Using GPAW with TASK, the effective electron mass and band gap were calculated for 8 crystals that contain oxygen, and the results are collected below. The geometries were not optimised in these runs but taken from relaxations performed with r2SCAN.

| crystal | structure | electron mass (mₑ) | band gap (eV) |
|---|---|---|---|
| Ca2H3NO6 | P-62m | 2.566 | 3.88 |
| HfSiO4 | F-43m | 0.653 | 7.57 |
| ZrSiGe2O8 | Pm | 0.643 | 2.76 |
| SiGeSn2O8 | Cmm2 | 0.298 | 3.16 |
| SrZrO3 | cubic perovskite | 0.540 | 4.63 |
| BaSrTi2O6 | P4/mmm | 0.670 | 2.60 |
| SiGe2SnO8 | Pm | 0.318 | 3.41 |
| MgGeO2 | R-3m | 0.530 | 1.52 |

For these crystals, effective electron mass and band gap vary largely independently of one another.